**Calculated minimum direct gaps for crystals that contain carbon**

For 16 crystals that contain carbon we calculated the minimum direct gaps with PBEsol+D3(BJ) in GPAW, and the table collects those values. Before these calculations, the crystal structures had already been relaxed with PBEsol. Unlike the other values, the mean atomic mass doesn't come from a calculation. The formula fixes it.

| crystal | structure | mean atomic mass (u) | minimum direct gap (eV) |
|---|---|---|---|
| Si3SnC4 | P3m1 | 31 | 2.5 |
| Mg3TeC | Pm-3m | 43 | 0.9 |
| SiGe5Sn3C9 | P31m | 48 | 1.8 |
| BaCSNCl | P2_1/m | 46 | 4.0 |
| Be2C | antifluorite | 10 | 4.2 |
| SiC | zinc blende | 20 | 4.5 |
| MgSiSeC | R3m | 36 | 0.3 |
| Si2CO6 | C2 | 18 | 6.3 |
| Si2CO6 | C222 | 18 | 6.1 |
| SiC2N4 | Pn-3m | 15 | 4.2 |
| LiC | Immm | 9 | 3.4 |
| CdCO3 | R-3c | 34 | 3.7 |
| SiC | P6_3mc | 20 | 3.3 |
| SiC | P3m1 | 20 | 2.7 |
| Si2PbC3 | P6_3mc | 50 | 1.1 |
| HgSe2C2 | Pc | 77 | 2.0 |

If you sort by mean atomic mass, the minimum direct gap mostly goes down, so a higher mean atomic mass tends to come with a smaller minimum direct gap. Not every crystal fits, though. SiC (zinc blende) has a mean atomic mass of 20 u against 9 u for LiC, but its minimum direct gap, at 4.5 eV, is larger than the 3.4 eV of LiC. Another case of the same kind is BaCSNCl next to Si3SnC4. Here BaCSNCl sits at 46 u in mean atomic mass and Si3SnC4 at 31 u, so BaCSNCl is the one whose mean atomic mass is higher. Even so, BaCSNCl has a minimum direct gap of 4.0 eV, which is larger than the 2.5 eV of Si3SnC4. The minimum direct gap spans from 0.3 eV for MgSiSeC up to 6.3 eV for Si2CO6 (C2).